Crystals that contain sulfur and their minimum optical phonon frequency and volume per atom

The table below lists the minimum optical phonon frequency and volume per atom of 15 crystals that contain sulfur, calculated with PBEsol in VASP.

\begin{tabular}{lrrr}
\hline
crystal & structure & min. optical phonon at Γ (cm⁻¹) & volume per atom (Å³) \\
\hline
HgPb2TeS2 & P3m1 & 27 & 30.112 \\
Ba3GeS4 & Pm-3m & -213 & 29.664 \\
Cd2TeS & P-4m2 & 39 & 29.306 \\
Ag2HgSiTe3S & Cm & 23 & 28.136 \\
Ba2HfS4 & I4/mmm & 40 & 26.579 \\
SnPbSeS & Pmm2 & 34 & 26.541 \\
PbSnS2 & P4/mmm & -79 & 24.763 \\
ZrSnS4 & Cmmm & -61 & 22.816 \\
HgPtS2 & P3m1 & 19 & 22.583 \\
GeSnS2 & Cm & 56 & 21.428 \\
Cd2SeS & P4/mmm & 39 & 21.084 \\
Zn2AlCuS4 & I-42m & 87 & 18.663 \\
MgSO4 & I-4 & 81 & 17.332 \\
MoSO & P4/nmm & 103 & 13.705 \\
CrS & NiAs type & 192 & 13.354 \\
\hline
\end{tabular}

There is a clear tendency in the table. Crystals whose minimum optical phonon frequency is higher usually have a volume per atom that is smaller. ZrSnS4 and Cd2TeS break the rule: Cd2TeS has a higher minimum optical phonon frequency (39 cm⁻¹ against -61 cm⁻¹) and still a larger volume per atom (29.306 Å³ against 22.816 Å³). Likewise, HgPb2TeS2 has a higher minimum optical phonon frequency than PbSnS2 (27 cm⁻¹ and -79 cm⁻¹), while its volume per atom is larger (30.112 Å³ and 24.763 Å³). CrS has the highest minimum optical phonon frequency, 192 cm⁻¹, and Ba3GeS4 the lowest, -213 cm⁻¹. A negative value in this phonon table marks an imaginary frequency, and an imaginary frequency means the structure is unstable in this form.